# Exercise on crystals of space group Pmmm: volume per atom and density

Using LAMMPS 22 Jul 2025 at the EAM level, we computed the volume per atom and density of 13 crystals of space group Pmmm. The table collects these results.

<table>
<tr><th>crystal</th><th>volume per atom (Å³)</th><th>density (g/cm³)</th></tr>
<tr><td>Ta3Mo5</td><td>16.37</td><td>13.0</td></tr>
<tr><td>Fe2Co3Ag3</td><td>13.83</td><td>9.2</td></tr>
<tr><td>Fe2CoAg</td><td>13.22</td><td>8.7</td></tr>
<tr><td>Co4PdPt3</td><td>12.91</td><td>14.9</td></tr>
<tr><td>Fe2CoPd</td><td>12.46</td><td>9.2</td></tr>
<tr><td>FeCoNiPd</td><td>12.31</td><td>9.4</td></tr>
<tr><td>Fe2Ni2CuPt3</td><td>12.22</td><td>14.9</td></tr>
<tr><td>Fe2CoPt</td><td>11.94</td><td>12.7</td></tr>
<tr><td>Fe2CoNi4Pd</td><td>11.68</td><td>9.1</td></tr>
<tr><td>FeNi2Pt</td><td>11.53</td><td>13.3</td></tr>
<tr><td>Fe5Co6Pt</td><td>11.37</td><td>10.1</td></tr>
<tr><td>Fe2CoNi</td><td>11.37</td><td>8.4</td></tr>
<tr><td>FeNi2</td><td>10.45</td><td>9.2</td></tr>
</table>

Consider Fe2CoNi 8.4 g/cm³, Fe2CoPd 9.2 g/cm³, Fe2CoPt 12.7 g/cm³. Only one element changes, down a group, and the density goes up at every step. We looked for a link between the density and the volume per atom in this table and found none that is clear. We use the relation density = mean atomic mass / volume per atom. With u for the mass and Å³ for the volume, the result times 1.6605 is in g/cm³. The 5 crystals that contain platinum have a mean density of 13.2 g/cm³, the others one of 9.5 g/cm³.